Below are the minimum direct gap and effective hole mass of 12 crystals of space group C2/m. They were calculated with VASP 6.6.1, using SCAN. The crystal structures had been relaxed with r2SCAN before these calculations.

```
crystal,minimum direct gap (eV),hole mass (mₑ)
YSc2AlN4,1.7,0.418
VGaO4,2.6,2.146
Y2Sc2GaN5,1.6,0.503
HfTi2SiO8,2.2,2.303
TaSeN,1.0,0.844
Zr2HfSiO8,3.0,2.376
TaSN,1.9,1.090
Ba4NbInO8,3.3,1.784
HfSiSn2O8,3.1,1.693
Y2Sc2AlN5,1.4,0.424
Y2Sc2InN5,1.6,0.581
TiO2,3.3,3.762
```

Averaged over the 6 crystals that contain oxygen, the minimum direct gap was 2.9 eV. For the remaining crystals the mean was 1.5 eV. A larger effective hole mass generally went together with a larger minimum direct gap. One exception was TaSeN: its effective hole mass was larger than that of YSc2AlN4 (0.844 mₑ against 0.418 mₑ), yet its minimum direct gap was smaller (1.0 eV against 1.7 eV).

The calculations did not settle whether every crystal listed can be made. Some are known only on paper.